Listed in the table are the formation energies of 13 crystals of space group I-4m2 that contain nitrogen, computed with PBEsol using the Quantum ESPRESSO code. The column with the mean atomic mass follows from the formula alone, not from the calculations.

```
crystal	formation energy (eV/atom)	mean atomic mass (u)
Zr2Hf2CN2	-1.3916	82.8
Nb4CN2	-0.9979	58.8
AlIn2PN2	-0.3353	52.6
Ga3AsN2	-0.2407	52.0
Ga5In2N7	-0.4061	48.3
Sc5Sb2N7	-0.9435	40.5
Sc5In2N7	-1.2437	39.5
Al2GaP2N	-0.6033	33.3
Al5As2N3	-0.7392	32.7
Sc3Ge2N3O4	-1.6585	32.2
B7SbN6	-0.7988	20.1
B7AsN6	-0.8879	16.8
B7PN6	-1.0053	13.6
```

The formation energy ranges from -1.6585 eV/atom for Sc3Ge2N3O4 up to -0.2407 eV/atom for Ga3AsN2. There is no obvious tendency connecting mean atomic mass and formation energy in this table, so one cannot be used to guess the other. The series B7PN6 -1.0053 eV/atom, B7AsN6 -0.8879 eV/atom, B7SbN6 -0.7988 eV/atom shows a group trend: as the element that changes moves down its group, the formation energy grows step by step.